For each of 12 point defects in crystals that contain titanium, the following table gives the distance to the site's neighbours and change in volume per atom as calculated with MACE-MPA-0 in MACE 0.3.16.

| crystal | crystal structure | defect | mean distance to neighbours (Å) | change in volume (%) |
|---|---|---|---|---|
| Ti4AlGaC2 | P-6m2 | N-doped, cell of 32 atoms | 2.095 | -0.64 |
| TiO2 | I4_1/amd | Mg-doped, cell of 30 atoms | 2.061 | -0.40 |
| Ti2N | I4_1/amd | O-doped, cell of 30 atoms | 2.098 | -0.13 |
| CaTi4Cu3O12 | Im-3 | 12.5% Fe | 2.030 | -0.01 |
| Ti3Cr3C2N4 | P3m1 | 11.1% Mn | 2.043 | 0.20 |
| Ti4Cu2O | F-43m | Li-doped, cell of 28 atoms | 2.490 | 0.32 |
| Ti3AlC | Pm-3m | 14.3% Pb | 3.012 | 1.12 |
| Hf2Ti3CN4 | R-3m | 8.33% B | 2.262 | 1.27 |
| Ti3Ir | Pm-3n | Hg-doped, cell of 32 atoms | 2.838 | 1.36 |
| Ti2C | R-3m | P-doped, cell of 36 atoms | 2.311 | 1.83 |
| TiTaCo8Cu2 | R3m | 4.17% Au | 2.500 | 2.11 |
| TiTa2Nb3C6 | Pm | 16.7% Cl | 2.549 | 8.33 |

Crystals with a larger change in volume per atom tend to have a larger distance to the site's neighbours as well. This does not hold for CaTi4Cu3O12 with 12.5% Fe compared with N-doped Ti4AlGaC2. With a larger change in volume per atom, -0.01 % versus -0.64 %, CaTi4Cu3O12 with 12.5% Fe nonetheless has a smaller distance to the site's neighbours, 2.030 Å versus 2.095 Å. At the upper end of the range of change in volume per atom lies TiTa2Nb3C6 with 16.7% Cl with 8.33 %, and at the lower end N-doped Ti4AlGaC2 with -0.64 %.